Defect formation energy, outward shift of the neighbours and maximum shift of a host atom for a set of point defects in crystals that contain oxygen

The table lists 12 point defects in crystals that contain oxygen. For each one it gives the defect formation energy, outward shift of the neighbours and maximum shift of a host atom. All values were calculated with PBE in VASP.

| crystal | crystal structure | defect | defect formation energy (eV) | mean outward shift of neighbours (Å) | max. shift of a host atom (Å) |
|---|---|---|---|---|---|
| MgAu2SiO4 | P-3m1 | Mg-on-Au antisite, cell of 32 atoms | -4.5 | 0.046 | 1.436 |
| WO3 | P-1 | O vacancy (site 1 of 12), cell of 31 atoms | 4.1 | 0.311 | 0.400 |
| MgH2SeO5 | C2/c | Mg-on-Se antisite, cell of 36 atoms | 4.1 | 0.278 | 0.330 |
| SiGeO4 | Cmmm | O vacancy (next to 1 Ge and 2 Si), cell of 23 atoms | 4.4 | -0.171 | 0.719 |
| ScFeO3 | R3c | Fe-on-Sc antisite, cell of 40 atoms | 5.8 | -0.061 | 0.113 |
| Zr3HfO8 | Pmm2 | O vacancy (site 1 of 6), cell of 23 atoms | 5.8 | -0.072 | 0.129 |
| Mg3ZnO4 | Pm-3m | Mg vacancy, cell of 31 atoms | 7.3 | 0.120 | 0.130 |
| MgZnCdO3 | P3m1 | Mg vacancy, cell of 23 atoms | 8.0 | 0.257 | 0.315 |
| AlGa3O6 | R3 | Ga vacancy (site 1 of 3), cell of 39 atoms | 8.4 | 0.174 | 0.346 |
| Ba2ZrSnO6 | P4/mmm | Sn vacancy, cell of 39 atoms | 10.6 | 0.120 | 0.170 |
| SrCaAl2O6 | P4/mmm | Al vacancy, cell of 29 atoms | 11.7 | 0.262 | 0.797 |
| ZrO2 | rutile | Zr vacancy, cell of 23 atoms | 16.5 | 0.235 | 0.553 |

At the top for maximum shift of a host atom stands the Mg-on-Au antisite in MgAu2SiO4, with 1.436 Å. At the bottom stands the Fe-on-Sc antisite in ScFeO3, with 0.113 Å. There is no obvious pattern between the maximum shift of a host atom and the outward shift of the neighbours in these data.